### Results for crystals of space group C2: volume per atom, density and formation energy

This table lists the volume per atom, density and formation energy of 8 crystals of space group C2, calculated with PET-MAD-S 1.6 in UPET. No calculation is needed for the mean atomic mass, since the formula fixes it.

```json
[
  {"crystal": "Cd6TeS5", "volume per atom (Å³)": 26.8, "density (g/cm³)": 4.970, "formation energy (eV/atom)": -0.770, "mean atomic mass (u)": 80},
  {"crystal": "Al3Ga2Sb5", "volume per atom (Å³)": 29.3, "density (g/cm³)": 4.698, "formation energy (eV/atom)": -0.247, "mean atomic mass (u)": 83},
  {"crystal": "ScGa2In3N6", "volume per atom (Å³)": 11.3, "density (g/cm³)": 7.490, "formation energy (eV/atom)": -0.344, "mean atomic mass (u)": 51},
  {"crystal": "Nb4AsN3", "volume per atom (Å³)": 12.7, "density (g/cm³)": 8.004, "formation energy (eV/atom)": -0.812, "mean atomic mass (u)": 61},
  {"crystal": "Zn2Sn2AsP3", "volume per atom (Å³)": 23.3, "density (g/cm³)": 4.777, "formation energy (eV/atom)": -0.276, "mean atomic mass (u)": 67},
  {"crystal": "Al6Sb2AsP3", "volume per atom (Å³)": 23.7, "density (g/cm³)": 3.347, "formation energy (eV/atom)": -0.493, "mean atomic mass (u)": 48},
  {"crystal": "Hf2Si3PbN8", "volume per atom (Å³)": 12.0, "density (g/cm³)": 7.532, "formation energy (eV/atom)": -0.910, "mean atomic mass (u)": 54},
  {"crystal": "In4N3F3", "volume per atom (Å³)": 14.0, "density (g/cm³)": 6.619, "formation energy (eV/atom)": -1.089, "mean atomic mass (u)": 56}
]
```

At 8.004 g/cm³, the density of Nb4AsN3 is the highest density here. The lowest density is that of Al6Sb2AsP3, at 3.347 g/cm³. There is a general tendency here: the density is mostly lower where the volume per atom is larger. Not every pair fits. The volume per atom of Nb4AsN3 is larger than that of ScGa2In3N6 (12.7 Å³ against 11.3 Å³), and still the density of Nb4AsN3 is higher (8.004 g/cm³ against 7.490 g/cm³). The mean atomic mass explains why Nb4AsN3 is denser than ScGa2In3N6 despite its larger volume per atom: 61 u for Nb4AsN3 against 51 u for ScGa2In3N6. With density equal to mean atomic mass over volume per atom, the higher mass wins out over the extra volume. For the 4 crystals that contain nitrogen, the mean density comes to 7.411 g/cm³. The remaining crystals average 4.448 g/cm³.